The following table gives mean nearest-neighbour distance and minimum direct gap for 8 crystals that contain phosphorus. The values were obtained from PBE+D3 calculations performed with VASP.

\begin{tabular}{lrrr}
\hline
crystal & structure & mean nearest-neighbour distance (Å) & minimum direct gap (eV) \\
\hline
AlInP2 & R3m & 2.4132 & 1.55 \\
GaAlP2 & Pmc2\_1 & 2.3661 & 1.62 \\
Sr2HgP2 & Ibam & 2.8420 & 0.52 \\
Al2AsP & R3m & 2.4015 & 2.14 \\
InP & zinc blende & 2.5623 & 0.56 \\
Al3SbAsP & P3m1 & 2.4557 & 0.61 \\
AlInAsP & R3m & 2.4813 & 0.71 \\
Al2SbP & P-4m2 & 2.4789 & 0.60 \\
\hline
\end{tabular}

Of all entries, the mean nearest-neighbour distance is largest for Sr2HgP2, at 2.8420 Å, and smallest for GaAlP2, at 2.3661 Å. Crystals with a larger mean nearest-neighbour distance tend to have a smaller minimum direct gap. The tendency does not hold for Al2AsP compared with GaAlP2. Although the mean nearest-neighbour distance of Al2AsP is larger, 2.4015 Å as opposed to 2.3661 Å, its minimum direct gap of 2.14 eV is larger than the 1.62 eV of GaAlP2.